# Minimum optical phonon frequency, volume per atom and elastic constant C33 of crystals of space group I-4m2

The table lists minimum optical phonon frequency, volume per atom and elastic constant C33 for 16 crystals of space group I-4m2. All values were calculated with MACE-MPA-0 in MACE.

| crystal | min. optical phonon at Γ (cm⁻¹) | volume per atom (Å³) | C33 (GPa) |
|---|---|---|---|
| Mg3Hg2Se5 | 15.37 | 28.70 | 51.4 |
| LaGeAs | 35.87 | 24.30 | 122.3 |
| RbMg2AsSe | 39.80 | 32.58 | 56.1 |
| ZrSi2Ge3 | 41.09 | 23.75 | 113.4 |
| Pd3Pt3Sb2 | 44.44 | 17.03 | 189.7 |
| NbAlSiGeO8 | 61.09 | 10.52 | 404.5 |
| Cu3Pd3Sb2 | 64.79 | 15.67 | 146.6 |
| Mg2Cu3O5 | 76.57 | 11.90 | 110.9 |
| YCoCuP2 | 78.31 | 14.45 | 113.1 |
| HfCdAs2O8 | 84.65 | 12.70 | 336.6 |
| ZrCoMoSi2 | 107.06 | 15.24 | 263.4 |
| TaAl2Cu | 110.03 | 15.30 | 235.2 |
| FeCoPt2 | 120.07 | 13.83 | 325.4 |
| FeCoPd2 | 130.49 | 13.76 | 241.5 |
| TiNbSiGeO8 | 140.11 | 10.86 | 392.5 |
| FeCoNi2 | 181.78 | 11.22 | 282.3 |

Crystals with a larger volume per atom tend to have a lower elastic constant C33. TaAl2Cu breaks the tendency. With 15.30 Å³, its volume per atom is larger than the 11.90 Å³ of Mg2Cu3O5. Its elastic constant C33 of 235.2 GPa is higher than the 110.9 GPa of Mg2Cu3O5.

Compare also Pd3Pt3Sb2 and YCoCuP2. Pd3Pt3Sb2 has the larger volume per atom: 17.03 Å³, while YCoCuP2 has 14.45 Å³. Its elastic constant C33 is nevertheless higher: 189.7 GPa, while YCoCuP2 has 113.1 GPa. Down one group of the periodic table: FeCoNi2 282.3 GPa, FeCoPd2 241.5 GPa, FeCoPt2 325.4 GPa. The elastic constant C33 does not change in one direction throughout. The highest elastic constant C33 belongs to NbAlSiGeO8 (404.5 GPa), and the lowest elastic constant C33 to Mg3Hg2Se5 (51.4 GPa).